### How point defects in crystals that contain iridium compare in density of states near the Fermi level and change in volume per atom

For 8 point defects in crystals that contain iridium, we calculated the density of states near the Fermi level and change in volume per atom with PBEsol, using GPAW, and gathered the results in the table.

```
crystal,crystal structure,defect,DOS within 0.4 eV of the Fermi level (states/eV per atom),change in volume (%)
LaIr2,cubic Laves,25% Cu,0.701,-2.5
Hf2PtIrSi2,Pmc2_1,"Au-doped, cell of 24 atoms",0.426,0.6
Al4CoCu2Ir,P4mm,25% Ge,0.413,2.9
IrSn2,fluorite,12.5% Sb,0.321,0.3
PdIrSi2,Pmn2_1,25% Zn,0.281,0.3
SrIrP,P2_13,25% As,0.251,2.4
NiPtIr2Si4,Pm,"Au-doped, cell of 32 atoms",0.242,0.7
Lu2AgIrBi2,R3m,"Pt-doped, cell of 24 atoms",0.178,-0.8
```

In this set, the density of states near the Fermi level does not follow the change in volume per atom in any obvious way. No crystal in the table exceeds the change in volume per atom of Al4CoCu2Ir with 25% Ge, at 2.9 %, and none falls below that of LaIr2 with 25% Cu, at −2.5 %.